## Calculated maximum zone-centre phonon frequency without LO shift, density and volume per atom for crystals that contain lead

This table covers 7 crystals that contain lead. Its columns hold the maximum zone-centre phonon frequency without LO shift, density and volume per atom, which we obtain from PBE calculations in CP2K.

| crystal | max. phonon at Γ, no LO shift (cm⁻¹) | density (g/cm³) | volume per atom (Å³) |
|---|---|---|---|
| ZrHfPb2O6 (P4/mmm) | 776 | 8.92 | 14.5 |
| Ba2HfPbO6 (P4/mmm) | 691 | 8.01 | 15.7 |
| HfPbO3 (cubic perovskite) | 544 | 10.13 | 14.2 |
| Sr6SnPbO2 (Fm-3m) | 302 | 5.13 | 28.6 |
| Pb3SeS2 (P-3m1) | 220 | 7.55 | 28.0 |
| GeSn3Pb2 (Imm2) | 180 | 6.34 | 36.8 |
| Pb4Se3S (P4/mmm) | 167 | 7.78 | 29.3 |

The maximum zone-centre phonon frequency without LO shift and the volume per atom mostly move in opposite directions in this table. The tendency fails for ZrHfPb2O6 against HfPbO3: the maximum zone-centre phonon frequency without LO shift of ZrHfPb2O6 is higher (776 cm⁻¹ versus 544 cm⁻¹), and still its volume per atom is larger (14.5 Å³ versus 14.2 Å³). Of all entries, ZrHfPb2O6 shows the highest maximum zone-centre phonon frequency without LO shift (776 cm⁻¹), while Pb4Se3S shows the lowest maximum zone-centre phonon frequency without LO shift (167 cm⁻¹). The 3 crystals that contain hafnium have a mean maximum zone-centre phonon frequency without LO shift of 670 cm⁻¹, while the others average 217 cm⁻¹.

We expect PBE to give slightly larger volumes than measurement, and hence slightly lower densities.